# A computational survey of shear modulus and Poisson's ratio in crystals that contain oxygen

Using Quantum ESPRESSO at the LDA level, I obtained the shear modulus and Poisson's ratio for 13 crystals that contain oxygen, as tabulated below.

```
crystal,structure,shear modulus (GPa),Poisson's ratio
MgO,rock salt,136.62,0.19
CaGeO3,cubic perovskite,134.34,0.24
SrO,rock salt,64.26,0.25
Mg2TiSiO6,R3,107.75,0.27
WO3,ReO3 type,134.87,0.28
PbTiO3,cubic perovskite,106.52,0.28
ZrCO4,I4_1/amd,120.32,0.28
Ba3MgO4,Pm-3m,45.41,0.29
BaO,rock salt,40.68,0.30
MgCdO2,P4/mmm,74.34,0.30
ScInO3,P6_3/mmc,64.66,0.34
CdO,rock salt,51.21,0.36
ZrCdO3,R-3,48.55,0.36
```

Across the table, the Poisson's ratio and the shear modulus broadly move in opposite directions. An exception is found for WO3 and SrO: the Poisson's ratio of WO3 is higher (0.28 against 0.25), yet its shear modulus is higher (134.87 GPa against 64.26 GPa). Among the crystals, 3 contain cadmium. Their mean shear modulus is 58.03 GPa, compared with 95.54 GPa for the others. I find the highest shear modulus for MgO and the lowest for BaO, at 136.62 GPa and 40.68 GPa respectively.